## Density of states near the Fermi level and work function calculated for films with (10-10) faces

We calculated the density of states near the Fermi level and work function of 8 films with (10-10) faces with PBEsol in VASP 6.6.1. The table gives the values.

| crystal | crystal structure | film | DOS within 0.2 eV of the Fermi level (states/eV per atom) | work function (eV) |
|---|---|---|---|---|
| CoCu2Au3Sn6(10-10) | P-3m1 | 10.8 Å | 0.5 | 4.326 |
| TaCu(10-10) | R-3m | 4.0 Å | 0.9 | 4.261 |
| Al2Ru(10-10) | CdI2 type | 19.8 Å | 0.6 | 4.326 |
| Ru2B3(10-10) | P6_3/mmc | 10.0 Å | 0.3 | 5.122 |
| Pd3PtTe4(10-10) | – | 7 Å, Te at the surface | 0.5 | 4.697 |
| LuY(10-10) | R-3m | 5.0 Å | 2.6 | 3.241 |
| MoC(10-10) | – | 8 Å, C at the surface | 0.4 | 4.663 |
| CuAuGeSn(10-10) | – | 7 Å, Ge at the surface | 0.4 | 4.473 |

Ru2B3(10-10) gave the largest work function of all the crystals listed (5.122 eV), and LuY(10-10) gave the smallest work function (3.241 eV). On the whole, the density of states near the Fermi level was lower where the work function was larger, although the tendency was not strict. The tendency did not hold for Pd3PtTe4(10-10) and CuAuGeSn(10-10). Although the work function of Pd3PtTe4(10-10) was larger (4.697 eV, compared with 4.473 eV), its density of states near the Fermi level came out higher (0.5 states/eV per atom, compared with 0.4 states/eV per atom).